The table lists the effective electron mass and band gap of 9 crystals that contain hafnium, calculated with optB88-vdW in CP2K 2026.2. All structures were relaxed with PBE+D3(BJ) before these calculations. The column of mean atomic mass follows from composition alone. Some of these crystals exist only on paper, and calculations of this type do not tell whether all of them can be made.

```
crystal     structure  electron mass (mₑ)  band gap (eV)  mean atomic mass (u)
Hf2Se3S          P3m1               0.474          0.386                   104
Hf3TeSe2S3       P31m               0.500          0.400                   102
Hf3Se2S4        P-3m1               0.546          0.635                    91
Hf3SeS5          P3m1               0.578          0.517                    86
HfPtS4           P2/m               0.407          0.704                    84
ZrHf3N4Cl4         Cm               0.925          2.071                    69
Hf2TiS6         P-3m1               0.830          0.308                    66
HfCl4            P2/c               2.581          3.968                    64
HfTiGe2O8        Pmm2               0.385          1.994                    42
```

The band gap and the effective electron mass show no clear relation in this table. At 2.581 mₑ, the effective electron mass of HfCl4 is the largest in the set. That of HfTiGe2O8, 0.385 mₑ, is the smallest.